### A comparison of maximum zone-centre phonon frequency without LO shift, Drude plasma energy, density of states near the Fermi level and density across crystals of two elements

The maximum zone-centre phonon frequency without LO shift, Drude plasma energy, density of states near the Fermi level and density shown below were computed for 17 crystals of two elements using PBEsol in the unnamed code.

```
crystal,structure,"max. phonon at Γ, no LO shift (cm⁻¹)",Drude plasma energy (eV),DOS within 0.2 eV of the Fermi level (states/eV per atom),density (g/cm³)
Rh2Ru,Immm,227,7.706,0.9,12.65
Nb3W,Fm-3m,237,8.734,1.1,11.34
VSe,WC type,312,4.120,0.9,7.22
LiMg,CsCl type,323,7.031,0.4,1.30
V2C,CdI2 type,703,2.476,0.5,5.96
Al2Re,P6_3/mmc,440,3.644,0.3,8.23
NiB,Cmcm,787,4.956,0.3,7.36
ZrSi2,Fddd,378,5.399,0.3,5.04
ZrMo2,cubic Laves,334,5.109,0.5,8.81
NbPt,NiAs type,218,4.719,1.0,12.84
LaAg,CsCl type,104,5.210,1.1,7.75
TiRh3,Cu3Au type,225,6.122,0.9,10.79
Pt3Si2,P-3m1,339,7.178,0.4,13.53
Li2Mg,cubic Laves,492,6.593,0.5,1.08
ScTa5,P-62m,210,3.546,1.3,14.13
Mg2Sb,antifluorite,187,6.438,0.7,3.52
Nb3Cu,Cmmm,232,6.041,0.8,8.85
```

There is no evident connection here between the Drude plasma energy and the maximum zone-centre phonon frequency without LO shift. The Drude plasma energy ranges from 2.476 eV for V2C to 8.734 eV for Nb3W.